**Data set: formation energy and mean nearest-neighbour distance of crystals that contain niobium**

Each row holds one of 8 crystals that contain niobium, with its formation energy and mean nearest-neighbour distance as calculated by PBE in Quantum ESPRESSO 7.5.

| crystal | structure | formation energy (eV/atom) | mean nearest-neighbour distance (Å) |
|---|---|---|---|
| Ti3Nb | I4/mmm | 0.0807 | 2.817 |
| Zr2Ti4NbN7 | R-3m | −1.6077 | 2.178 |
| Nb3Mo4 | C2/m | −0.1150 | 2.756 |
| Zr3NbN4 | Pm-3m | −1.5598 | 2.275 |
| HfTaNb2MoC5 | Imm2 | −0.5640 | 2.224 |
| ZrNbP | Pnma | −0.8619 | 2.622 |
| TiNbO4 | P2_1/c | −2.7826 | 2.004 |
| NbV5Sn2 | P-4m2 | −0.0633 | 2.522 |

At 0.0807 eV/atom, the formation energy of Ti3Nb is the highest in the table. TiNbO4 sits at the other end with −2.7826 eV/atom. As a rule, though not without exceptions, the mean nearest-neighbour distance is larger where the formation energy is higher. The tendency does not hold for HfTaNb2MoC5 and Zr3NbN4. Although HfTaNb2MoC5 has a higher formation energy (−0.5640 eV/atom, against −1.5598 eV/atom for Zr3NbN4), its mean nearest-neighbour distance of 2.224 Å is smaller than the 2.275 Å of Zr3NbN4.